All values in this table were calculated with PBE, using Quantum ESPRESSO. It covers the density, band gap and volume per atom of 13 crystals of space group R-3 that contain oxygen.

| crystal | density (g/cm³) | band gap (eV) | volume per atom (Å³) |
|---|---|---|---|
| LiFePO4 | 3.177 | 0.00 | 11.8 |
| KSbN2O8 | 3.550 | 2.16 | 12.4 |
| BaTiB2O6 | 4.071 | 2.58 | 12.4 |
| La2WO6 | 4.992 | 3.08 | 20.6 |
| La3ScO6 | 5.532 | 4.07 | 16.7 |
| Na2ReMoO6 | 6.025 | 0.00 | 11.7 |
| NaBiO3 | 6.135 | 1.13 | 15.2 |
| GaIn3O6 | 6.862 | 1.16 | 12.3 |
| La2GaInO6 | 6.971 | 3.11 | 13.3 |
| MgHfO3 | 7.060 | 5.11 | 11.8 |
| Cu2ReMoO6 | 7.806 | 0.00 | 10.7 |
| TiIrO3 | 8.740 | 0.00 | 10.9 |
| Ir3RuO8 | 11.279 | 0.00 | 9.9 |

Crystals with a larger band gap generally had a larger volume per atom as well. MgHfO3 and NaBiO3 went against this trend. MgHfO3 had the larger band gap of the two (5.11 eV against 1.13 eV), yet its volume per atom was smaller: 11.8 Å³ against 15.2 Å³. Averaged over the 3 crystals that contain lanthanum, the band gap was 3.42 eV. For the rest it was 1.21 eV. La2WO6 (3.08 eV) and La2GaInO6 (3.11 eV) were nearly equal in band gap. The volume per atom, however, was 20.6 Å³ for La2WO6 and 13.3 Å³ for La2GaInO6. The PBE band gaps were expected to be somewhat smaller than measured ones, as is usual for this method. The results said nothing about whether all of these crystals could be made. Several were purely hypothetical.